For 12 crystals that contain antimony, we calculated the volume per atom, net spin moment per atom and density with PBEsol, using GPAW, and collect the results in the following table.

```
crystal,structure,volume per atom (Å³),net moment per atom (μB),density (g/cm³)
CsFeSb,P4/nmm,36.2,0.00,4.74
BaNbMnSb2,I-4m2,25.5,0.43,6.88
Li4Fe4SbAsP2,I4mm,14.4,0.08,4.91
PtReSb,half-Heusler,19.4,0.47,14.34
TiCrCo2Sb2,R3m,16.1,0.33,7.93
MnCo2Sb,Heusler,13.1,1.48,9.36
Fe3Sb,Cu3Au type,13.4,1.75,8.98
CoSb2O6,P4_2/mnm,11.3,0.34,6.53
Mn2Pt2SnSb,R3m,19.1,1.22,10.74
FeSbO2F2,C2/c,13.0,0.00,5.28
CrPtSb2,P-3m1,20.1,0.83,10.14
CrSb2,Pnn2,21.8,0.00,7.50
```

Looking down the table, one sees that the density mostly follows the net spin moment per atom: crystals with a larger net spin moment per atom usually have a higher density. The trend does not hold for Fe3Sb and PtReSb. Although Fe3Sb has the larger net spin moment per atom of the two (1.75 μB against 0.47 μB), its density is lower than that of PtReSb (8.98 g/cm³ against 14.34 g/cm³).